### Computed formation energy, volume per atom, density and band gap across crystals of space group P-1

This table collects 12 crystals of space group P-1. Their formation energy, volume per atom, density and band gap were calculated with VASP 6.6.1 at the r2SCAN level.

```
crystal	formation energy (eV/atom)	volume per atom (Å³)	density (g/cm³)	band gap (eV)
PdPtAs4	-0.39	20.006	8.317	0.63
Pb8Te6SeS	-0.54	33.049	7.958	0.98
AlAuPt2F12	-1.94	13.129	6.657	1.13
NbAl9W2	-0.27	15.150	6.425	0.00
BaGe2O5	-2.22	12.438	6.051	2.87
AlCuPt2F12	-2.09	12.239	6.010	0.80
AlAgPt2F12	-2.05	13.072	5.978	1.63
V2GaInO8	-2.29	10.460	5.482	2.22
YSc6GaN8	-1.87	11.677	4.803	0.72
LiV4BiO12	-2.38	11.860	4.758	1.80
La3SiI5	-1.65	42.584	4.676	0.53
Mg2ZnCoF8	-3.16	11.148	4.033	1.95
```

The formation energy mostly runs against the band gap: when the band gap is larger, the formation energy is usually lower. One exception is Pb8Te6SeS. Its band gap is larger than that of YSc6GaN8 (0.98 eV against 0.72 eV), yet its formation energy is higher (-0.54 eV/atom against -1.87 eV/atom). Take AlCuPt2F12 0.80 eV, AlAgPt2F12 1.63 eV, AlAuPt2F12 1.13 eV: a single element moves down its group, and the band gap does not follow a steady trend along the way.